**Films with (101) faces: mean nearest-neighbour distance, ionisation energy and minimum direct gap**

The table below lists the mean nearest-neighbour distance, ionisation energy and minimum direct gap of 6 films with (101) faces, calculated with LDA in GPAW.

```
crystal	crystal structure	film	mean nearest-neighbour distance (Å)	ionisation energy (eV)	minimum direct gap (eV)
GeO2(101)	–	7 Å, O at the surface	1.84	7.8	1.1
Ge3S2O4(101)	–	7 Å, S at the surface	1.94	6.4	1.1
Ge3Se2O4(101)	–	7 Å, Se at the surface	1.97	5.4	0.8
InTlSe2(101)	I4/mcm	5.1 Å	2.69	5.5	1.6
TlSe(101)	I4/mcm	10.3 Å	2.71	5.2	0.7
InTlTe2(101)	I4/mcm	10.7 Å	2.87	4.8	0.8
```

The highest ionisation energy belongs to GeO2(101), and the lowest to InTlTe2(101). A higher ionisation energy tends to come with a smaller mean nearest-neighbour distance in this table. InTlSe2(101) and Ge3Se2O4(101) go against this: InTlSe2(101) has an ionisation energy of 5.5 eV and Ge3Se2O4(101) one of 5.4 eV, but the mean nearest-neighbour distance is 2.69 Å for InTlSe2(101) and 1.97 Å for Ge3Se2O4(101), so that of InTlSe2(101) is larger. Although the ionisation energy is almost the same for Ge3Se2O4(101) and InTlSe2(101), at 5.4 eV and 5.5 eV, the mean nearest-neighbour distance differs clearly: 1.97 Å against 2.69 Å.